For 6 point defects in crystals that contain magnesium, the table gives the maximum gap near the Fermi level, change in volume per atom and distance to the site's neighbours. The values come from calculations with PBEsol+D3(BJ), carried out in SIESTA.

| crystal | crystal structure | defect | max. gap near the Fermi level (eV) | change in volume (%) | mean distance to neighbours (Å) |
|---|---|---|---|---|---|
| Mg3P2 | Pn-3m | 6.25% Se | 0.753 | 0.4 | 2.7840 |
| MgZnO2 | P-4m2 | Ag-doped, cell of 32 atoms | 1.057 | 1.4 | 2.1793 |
| MgCl2 | R-3m | 6.25% Se, +2% biaxial strain in the (0001) plane | 3.807 | -0.3 | 2.5892 |
| Mg4Te3Se | P-4m2 | P-doped, cell of 32 atoms | 2.084 | -0.6 | 2.5267 |
| MgZnSn2O6 | R3 | Al-doped, cell of 40 atoms | 1.618 | -0.2 | 1.9361 |
| MgZn4O5 | Cm | Ga-doped, cell of 30 atoms | 1.138 | 0.8 | 1.8943 |

- The maximum gap near the Fermi level ranges from 0.753 eV for Mg3P2 with 6.25% Se to 3.807 eV for MgCl2 with 6.25% Se.
- Crystals with a larger maximum gap near the Fermi level tend to have a smaller change in volume per atom.
- Ag-doped MgZnO2 and Mg3P2 with 6.25% Se form an exception. The maximum gap near the Fermi level of Ag-doped MgZnO2 (1.057 eV) is larger than that of Mg3P2 with 6.25% Se (0.753 eV). Even so, the change in volume per atom of Ag-doped MgZnO2 (1.4 %) is larger than that of Mg3P2 with 6.25% Se (0.4 %).
- A mean maximum gap near the Fermi level of 1.271 eV holds for the 3 crystals that contain oxygen. The rest have a mean of 2.215 eV.